## Computed shear modulus and elastic constant C12 of selected crystals that contain lead

This file covers 9 crystals that contain lead. Their shear modulus and elastic constant C12 are results of calculations with MACE-MPA-0 in MACE, not measured values.

```
crystal    structure  shear modulus (GPa)  C12 (GPa)
Li3Pb          Fm-3m                 15.0      19.17
CdPbSeS          R3m                 18.1      40.82
Pb2SeS          R-3m                 22.6      27.25
ZrNbPb2O6       I4mm                 27.9      96.49
NiPbBi2O6         R3                 38.8     114.93
FeRuPb2O6      Fm-3m                 55.5     126.83
Mn6GePbC2     P4/mmm                 65.2      64.84
Hf4ZnPbC2      P-6m2                 75.9     102.34
Ti2SnPbO6     P4/mmm                 86.2     125.54
```

Values of the elastic constant C12 lie between 19.17 GPa, for Li3Pb, and 126.83 GPa, for FeRuPb2O6. A higher shear modulus goes, for most of the crystals, with a higher elastic constant C12. Mn6GePbC2 and NiPbBi2O6 run against the tendency: with a shear modulus of 65.2 GPa against 38.8 GPa, Mn6GePbC2 has the higher shear modulus, whereas its elastic constant C12, 64.84 GPa against 114.93 GPa, is lower. Separating the 4 crystals that contain oxygen from the others gives mean values of the elastic constant C12 of 115.95 GPa and 50.88 GPa, respectively.